**Screening results: distance to the site's neighbours, change in volume per atom and density of states near the Fermi level for point defects in crystals that contain molybdenum**

For this screening we calculated the distance to the site's neighbours, change in volume per atom and density of states near the Fermi level of 9 point defects in crystals that contain molybdenum using PBE as implemented in Quantum ESPRESSO 7.5, and the results are collected in the table.

\begin{tabular}{lrrrrr}
\hline
crystal & crystal structure & defect & mean distance to neighbours (Å) & change in volume (\%) & DOS within 0.4 eV of the Fermi level (states/eV per atom) \\
\hline
Mo5Ge3 & I4/mcm & 16.7\% As & 2.6570 & 0.1 & 0.73 \\
NbMo2 & Fmmm & 25\% Ta & 2.7934 & 0.1 & 0.61 \\
WMoN2 & P6\_3/mmc & Ta-doped, cell of 32 atoms & 2.2397 & 0.4 & 0.36 \\
TaW2MoP4 & Pmm2 & 25\% Nb & 2.5121 & 1.1 & 0.42 \\
Mo & bcc & 3.12\% Pb & 2.8482 & 1.5 & 0.63 \\
VMoC & Cm & 25\% Nb, +1\% biaxial strain in the (11-20) plane & 2.1334 & 1.7 & 0.50 \\
TaMo5 & Cmmm & 20\% Pb & 2.8785 & 7.7 & 0.89 \\
W4MoN5 & Amm2 & 20\% S & 2.6213 & 12.0 & 0.50 \\
MoH & P4\_2/mmc & 25\% F & 2.1701 & 12.7 & 0.51 \\
\hline
\end{tabular}

Crystals with a larger distance to the site's neighbours mostly have a higher density of states near the Fermi level as well, though the trend is not strict. Not every crystal fits, though. Ta-doped WMoN2 has a distance to the site's neighbours of 2.2397 Å against 2.1334 Å for VMoC with 25% Nb, but its density of states near the Fermi level, at 0.36 states/eV per atom, is lower than the 0.50 states/eV per atom of VMoC with 25% Nb.

We also see an exception in TaW2MoP4 with 25% Nb compared with MoH with 25% F. At 2.5121 Å, TaW2MoP4 with 25% Nb has a larger distance to the site's neighbours than MoH with 25% F (2.1701 Å), but a lower density of states near the Fermi level (0.42 states/eV per atom against 0.51 states/eV per atom). The density of states near the Fermi level spans from 0.36 states/eV per atom for Ta-doped WMoN2 up to 0.89 states/eV per atom for TaMo5 with 20% Pb. For the 3 entries that contain tungsten, the mean density of states near the Fermi level comes to 0.43 states/eV per atom, while the remaining crystals average 0.65 states/eV per atom.